This table collects calculated densities for 8 crystals that contain gold, obtained with rSCAN as implemented in VASP. From the formula alone follows the mean atomic mass, so this column is not a calculated result.

```
crystal,mean atomic mass (u),density (g/cm³)
AuHg3 (Cu3Au type),199.69,15.1
Ag2Au (CdI2 type),137.57,13.2
CuAu2Pt3Sn6 (P-3m1),146.25,11.7
Cu4Au3PdSn4 (Amm2),118.86,11.1
AuPdSn2 (P-31m),135.20,10.5
In7Au4Pd (P-43m),141.50,10.2
CuAu2Pd3Sn6 (P-3m1),124.08,10.0
CrAuO2 (R-3m),70.24,9.7
```

In general, a higher density goes with a higher mean atomic mass in this table, though not in every case. This does not hold for Cu4Au3PdSn4 and In7Au4Pd. The density of Cu4Au3PdSn4 is higher (11.1 g/cm³ against 10.2 g/cm³), while its mean atomic mass is lower (118.86 u against 141.50 u). Although its atoms are heavier, In7Au4Pd is the less dense of the two because they take up more room, 23.0 Å³ per atom against 17.7 Å³ for Cu4Au3PdSn4.